Calculations with PBE+D3(BJ) in GPAW 26.7.0 were made for 12 crystals of space group Pm, and the density and volume per atom obtained from them are listed below. The mean atomic mass was not a result of the calculations. It followed directly from the formula.

| crystal | mean atomic mass (u) | density (g/cm³) | volume per atom (Å³) |
|---|---|---|---|
| W3MoS8 | 75.33 | 7.1 | 17.654 |
| HfTiS6 | 52.34 | 4.6 | 18.891 |
| Ti2AsPCl2 | 45.42 | 3.8 | 19.822 |
| Ta2ReMoTe4S4 | 106.89 | 8.5 | 20.968 |
| WMoTe2S2 | 99.85 | 7.8 | 21.374 |
| Hf2PS2Cl | 81.25 | 6.2 | 21.926 |
| VWMo2Te8 | 120.62 | 8.5 | 23.686 |
| GaSbSe2S | 76.30 | 5.2 | 24.441 |
| ZrHf3Te3Se5 | 117.03 | 7.5 | 25.989 |
| HfSnP2I2 | 102.16 | 6.1 | 27.695 |
| InBi2SbTe6 | 142.01 | 7.4 | 32.003 |
| Bi3SbTe6 | 151.43 | 7.5 | 33.390 |

A similar mean atomic mass did not mean a similar density. The crystals W3MoS8 and GaSbSe2S had a mean atomic mass of 75.33 u and 76.30 u, but a density of 7.1 g/cm³ and 5.2 g/cm³. In most cases, a crystal with a higher mean atomic mass than another also had a higher density.

One exception was InBi2SbTe6: its mean atomic mass was higher than that of Ta2ReMoTe4S4 (142.01 u against 106.89 u), yet its density, 7.4 g/cm³, was lower than the 8.5 g/cm³ of Ta2ReMoTe4S4. Density is the mean atomic mass divided by the volume per atom. For InBi2SbTe6 the atoms were the heavier, but the volume per atom was 32.003 Å³ against 20.968 Å³ for Ta2ReMoTe4S4, and this larger volume made InBi2SbTe6 the less dense of the two. The comparison of HfSnP2I2 with W3MoS8 gave one more exception. In spite of the higher mean atomic mass of HfSnP2I2, 102.16 u compared with 75.33 u, its density of 6.1 g/cm³ was lower than the 7.1 g/cm³ of W3MoS8. The lower density of HfSnP2I2 came from the space its atoms occupied. Its volume per atom of 27.695 Å³ exceeded the 17.654 Å³ of W3MoS8 by enough to outweigh the heavier atoms of HfSnP2I2, as density is the mean atomic mass divided by that volume. The 6 crystals that contain tellurium had a mean density of 7.9 g/cm³, the others one of 5.5 g/cm³.